### Density, formation energy and mean nearest-neighbour distance for a set of crystals of space group Imm2

The table lists the density, formation energy and mean nearest-neighbour distance of 11 crystals of space group Imm2, calculated with LDA in SIESTA.

```
crystal    density (g/cm³)  formation energy (eV/atom)  mean nearest-neighbour distance (Å)
Al3B5Sb8              4.89                      0.6005                                 2.29
Au2GeTe3              7.81                      0.1786                                 2.67
Si3C2                 3.09                     −0.0216                                 1.93
HfTiW2Mo2            12.89                     −0.0546                                 2.76
ZrHfW2Mo2            13.11                     −0.1406                                 2.79
WMoTe3S               8.45                     −0.3084                                 2.61
Ga2B3AsN4             5.45                     −0.6932                                 1.77
Cd4HgS5               5.66                     −0.6951                                 2.49
Ta3WS8                7.88                     −1.3511                                 2.42
Sb2CO5                5.56                     −1.3909                                 1.73
TiNbIr2O8             8.49                     −2.2774                                 1.93
```

The density is mostly higher where the mean nearest-neighbour distance is larger, though not in every case. The tendency does not hold for Cd4HgS5 and TiNbIr2O8. The mean nearest-neighbour distance of Cd4HgS5 is larger, 2.49 Å against 1.93 Å, but its density, 5.66 g/cm³, is lower than that of TiNbIr2O8, 8.49 g/cm³.